Calculated ionisation energy and band gap are given below for 11 sheets that contain antimony. All values were obtained with PBEsol using VASP 6.6.1.

| crystal | ionisation energy (eV) | band gap (eV) |
|---|---|---|
| NaSbBr4 | 6.7 | 2.0 |
| Ge3Sb2O9 | 6.4 | 4.1 |
| Bi3SbTeSe5 | 5.7 | 0.7 |
| Bi3Sb3Te2Se3S4 | 5.6 | 0.7 |
| GeSnSb4S8 | 5.5 | 0.4 |
| Bi2Sb4Se9 | 5.5 | 0.5 |
| Sb2SeS2 | 5.2 | 0.8 |
| BiSb3Te4SeS | 5.0 | 0.6 |
| In2Sb2Te3S3 | 5.0 | 0.2 |
| Sb2As2Te5S | 4.6 | 0.4 |
| LiSbTeSe | 4.5 | 0.2 |

- Averaged over the 6 crystals that contain tellurium, the band gap is 0.5 eV, compared with 1.6 eV for the others.
- Where the band gap is larger, the ionisation energy is usually higher too, although the relation is not strict.
- The tendency does not hold for BiSb3Te4SeS and GeSnSb4S8. Although BiSb3Te4SeS has a larger band gap (0.6 eV, against 0.4 eV for GeSnSb4S8), its ionisation energy of 5.0 eV is lower than the 5.5 eV of GeSnSb4S8.